### Minimum direct gaps across crystals that contain selenium, computed values

The values in the table are computed ones: the minimum direct gaps of 9 crystals that contain selenium, from LDA runs in Quantum ESPRESSO 7.5. We did not relax the structures with the same method. They had been relaxed with PBEsol before these calculations. The mean atomic mass is included for reference and is simply worked out from the formula of each crystal.

```
crystal	structure	mean atomic mass (u)	minimum direct gap (eV)
MgZnTeSe	R3m	74.1	1.4
ZrHfSe2O2	Pmm2	76.6	0.6
CdPbSe2	R-3m	119.4	0.6
Zn4Se3S	P-43m	66.3	1.2
SrMgSe2	R-3m	67.5	2.1
RuSe2	Pa-3	86.3	0.5
Zn2Pb2TeSe2S	P3m1	107.8	1.1
ZnSe	zinc blende	72.2	1.1
Zn2SeS	Cm	60.4	1.5
```

SrMgSe2 has the largest minimum direct gap in the table, at 2.1 eV, and RuSe2 has the smallest minimum direct gap, at 0.5 eV. A smaller minimum direct gap is usually found in the crystals with a higher mean atomic mass, although not in every case. Compare Zn2Pb2TeSe2S with ZrHfSe2O2. Although Zn2Pb2TeSe2S has a higher mean atomic mass (107.8 u versus 76.6 u), its minimum direct gap is larger (1.1 eV versus 0.6 eV). With nearly equal mean atomic mass (66.3 u and 67.5 u), Zn4Se3S and SrMgSe2 still end up with quite different values of the minimum direct gap, 1.2 eV and 2.1 eV. A word of caution: whether each of these crystals can be made is not something these calculations show. Some exist only on paper.